Calculated electron affinity, ionisation energy and band gap for a set of films that contain selenium

Calculations with CP2K 2026.2 at the rev-vdW-DF2 level supply the electron affinity, ionisation energy and band gap of the 8 films that contain selenium assembled in the table. The geometries entering these calculations stem from an earlier relaxation with r2SCAN.

| crystal | crystal structure | film | electron affinity (eV) | ionisation energy (eV) | band gap (eV) |
|---|---|---|---|---|---|
| SrSe(110) | rock salt | 13.2 Å | 2.6 | 4.270 | 1.685 |
| RuPSe(010) | P2_1/c | 5.9 Å | 4.9 | 5.083 | 0.224 |
| ZrSe2(100) | Pca2_1 | 10.0 Å | 3.6 | 4.426 | 0.868 |
| AlInTl2Se4(100) | I-42m | 12.0 Å | 5.1 | 5.933 | 0.848 |
| CsYHgSe3(110) | Cmcm | 4.1 Å | 3.4 | 4.941 | 1.547 |
| Ge3Sn2Te4Se(11-20) | R3m | 8.5 Å | 4.2 | 4.853 | 0.676 |
| LiInSe2(010) | Pna2_1 | 8.4 Å | 4.3 | 6.148 | 1.840 |
| Sn4PbTe4Se(100) | I4/mmm | 4.4 Å | 3.8 | 4.735 | 0.968 |

Taken together, the entries show the electron affinity growing with the ionisation energy in most cases, so that a higher ionisation energy mostly goes with a larger electron affinity. One pair that goes against it is CsYHgSe3(110) and Sn4PbTe4Se(100). Although CsYHgSe3(110) has the higher ionisation energy, 4.941 eV compared with 4.735 eV, its electron affinity of 3.4 eV is smaller than the 3.8 eV of Sn4PbTe4Se(100). SrSe(110) has the smallest electron affinity in the table, 2.6 eV, whereas that of AlInTl2Se4(100), 5.1 eV, is the largest.